Listed below are 14 crystals of space group I4/mmm. Their Fermi velocity and density of states near the Fermi level were calculated in SIESTA with PBE. Mean atomic mass: from the formula, not from the calculations.

| crystal | mean atomic mass (u) | mean Fermi velocity (×10⁵ m/s) | DOS within 0.2 eV of the Fermi level (states/eV per atom) |
|---|---|---|---|
| Pt3W | 192.27 | 4.2 | 0.70 |
| FePt2 | 148.67 | 5.4 | 0.67 |
| Ag2Au | 137.57 | 12.5 | 0.26 |
| CuRuW2 | 133.07 | 3.3 | 0.85 |
| Ru2W | 128.66 | 4.1 | 1.27 |
| Ag3W | 126.86 | 2.2 | 0.95 |
| Cu2Pt | 107.39 | 7.9 | 0.38 |
| NbRu2Mo | 97.75 | 4.6 | 1.21 |
| ScAg2 | 86.90 | 5.0 | 0.41 |
| Cu2Ru | 76.05 | 4.1 | 0.84 |
| Zn3Ge | 67.19 | 13.2 | 0.31 |
| Si2Sn | 58.29 | 11.7 | 0.47 |
| Al2Mo | 49.97 | 3.0 | 0.95 |
| LiTi2 | 34.22 | 2.9 | 0.83 |

Where Fermi velocity is higher, density of states near the Fermi level is mostly lower. For NbRu2Mo the Fermi velocity is higher than for LiTi2 (4.6 ×10⁵ m/s, 2.9 ×10⁵ m/s), but the density of states near the Fermi level is higher (1.21 states/eV per atom, 0.83 states/eV per atom). Ru2W and Ag3W are a further exception: Ru2W has the higher Fermi velocity (4.1 ×10⁵ m/s against 2.2 ×10⁵ m/s), yet its density of states near the Fermi level is higher (1.27 states/eV per atom against 0.95 states/eV per atom). For the 4 crystals that contain ruthenium, the mean density of states near the Fermi level is 1.04 states/eV per atom, compared with 0.59 states/eV per atom for the rest. Ru2W has the highest density of states near the Fermi level (1.27 states/eV per atom), and Ag2Au has the lowest density of states near the Fermi level (0.26 states/eV per atom).